Band gap on the k-point mesh and net spin moment per atom of crystals of space group Pmn2_1: calculated values

Listed below are 7 crystals of space group Pmn2_1 together with their band gap on the k-point mesh and net spin moment per atom. These quantities were computed with PBE+U, and the calculations were run in VASP. A gap below 0.1 eV counts as zero.

```
crystal     gap on the k-point mesh (eV)  net moment per atom (μB)
Li2VAgO4                             2.4                     0.000
Na4CoAgO4                            1.5                     0.000
NaYV2O6                              1.1                     0.000
Li2CrGeO5                            1.1                     0.222
KVCrO5                               0.5                     0.250
Zn3FeO4                              0.3                     0.500
Eu2Ni6PtP4                           0.0                     1.078
```

A larger net spin moment per atom is, for the most part, accompanied by a smaller band gap on the k-point mesh. Among the crystals in the table, 3 contain vanadium. Their mean net spin moment per atom is 0.083 μB, compared with 0.450 μB for the remainder.